### The volume per atom and elastic constant C11 of crystals of space group F-43m that contain tin

Using VASP with PBE, the volume per atom and elastic constant C11 were calculated for each of 10 crystals of space group F-43m that contain tin, and the table records the results.

| crystal | volume per atom (Å³) | C11 (GPa) |
|---|---|---|
| CsRbSnI6 | 47.56 | 10.6 |
| CsRbSnBr6 | 38.25 | 12.5 |
| CsRbSnCl6 | 32.96 | 14.2 |
| KAgSnF6 | 19.47 | 57.0 |
| SnSiO4 | 22.80 | 118.8 |
| NiCuAgSn | 15.45 | 124.2 |
| Ni2CuSn | 13.53 | 139.1 |
| Zn4SiSnO8 | 11.10 | 183.5 |
| Mg4SiSnO8 | 10.71 | 227.5 |
| BaSnSO6 | 12.69 | 233.6 |

Crystals with a higher elastic constant C11 mostly had a smaller volume per atom, though the tendency was not strict. One exception was SnSiO4. Its elastic constant C11 of 118.8 GPa was higher than the 57.0 GPa of KAgSnF6, but its volume per atom of 22.80 Å³ was larger than the 19.47 Å³ of KAgSnF6. The values CsRbSnCl6 14.2 GPa, CsRbSnBr6 12.5 GPa, CsRbSnI6 10.6 GPa showed the elastic constant C11 falling at each step as one element was taken further down its group.